# Table of mean nearest-neighbour distance and surface energy: films with (11-20) faces

We calculated mean nearest-neighbour distance and surface energy for 14 films with (11-20) faces with MACE-MPA-0, running MACE 0.3.16. The values follow.

```
crystal            crystal structure   film  mean nearest-neighbour distance (Å)  surface energy (J/m²)
AlGaPN(11-20)                   P3m1  3.5 Å                               1.9195                    0.5
Al3SbAsP(11-20)                 P3m1  4.1 Å                               2.4091                    0.5
Hg2TeS(11-20)                    R3m  8.8 Å                               2.6099                    0.1
MgZnCdO3(11-20)                 P3m1  5.0 Å                               1.9666                    0.9
AlBN2(11-20)                     R3m  7.2 Å                               1.5984                    1.1
NbN(11-20)                   WC type  5.8 Å                               2.1188                    2.4
NiPt(11-20)                  WC type  5.4 Å                               2.4853                    1.9
Al2Ga3SbP4(11-20)                R3m  5.9 Å                               2.3647                    0.6
Y2ScAlO6(11-20)                P-6m2  3.5 Å                               1.9575                    0.8
MgMoN2(11-20)               P6_3/mmc  4.3 Å                               1.9882                    2.0
Mg3ZnO4(11-20)                  R-3m  6.0 Å                               2.0166                    1.8
CoIrSi4(11-20)                  R-3m  7.8 Å                               2.3159                    1.5
MgZn2O3(11-20)                  P3m1  4.8 Å                               1.9188                    1.1
LiGaO2(11-20)                   R-3m  7.3 Å                               1.9598                    1.5
```

The largest mean nearest-neighbour distance is that of Hg2TeS(11-20), at 2.6099 Å, and the smallest is that of AlBN2(11-20), at 1.5984 Å. No clear link between surface energy and mean nearest-neighbour distance appears here.